Band gap and effective hole mass of crystals of space group Cm

The following table gives the band gap and effective hole mass of 10 crystals of space group Cm, as calculated with PBE in CP2K 2026.2. The calculations used structures that had previously been relaxed with r2SCAN+D3(BJ).

| crystal | band gap (eV) | hole mass (mₑ) |
|---|---|---|
| Hf3Se5S | 0.685 | 0.26 |
| HfSeS | 0.779 | 0.30 |
| WMo3Se2S6 | 0.815 | 0.80 |
| PtSn2Se5S | 0.927 | 0.35 |
| WMo2Se3S3 | 0.948 | 0.81 |
| WMoS4 | 0.969 | 0.69 |
| W2MoS6 | 1.008 | 0.81 |
| W3SeS5 | 1.025 | 0.69 |
| NaZr2HO5 | 2.794 | 1.59 |
| NaHf2HO5 | 3.012 | 1.52 |

In most cases, a larger effective hole mass was accompanied by a larger band gap. An exception to this tendency was WMo2Se3S3: its effective hole mass was larger than that of W3SeS5 (0.81 mₑ against 0.69 mₑ), yet its band gap was smaller (0.948 eV against 1.025 eV).

A mean band gap of 0.863 eV was found for the 6 crystals that contain selenium, and one of 1.946 eV for the rest. The band gap ranged from 0.685 eV for Hf3Se5S to 3.012 eV for NaHf2HO5.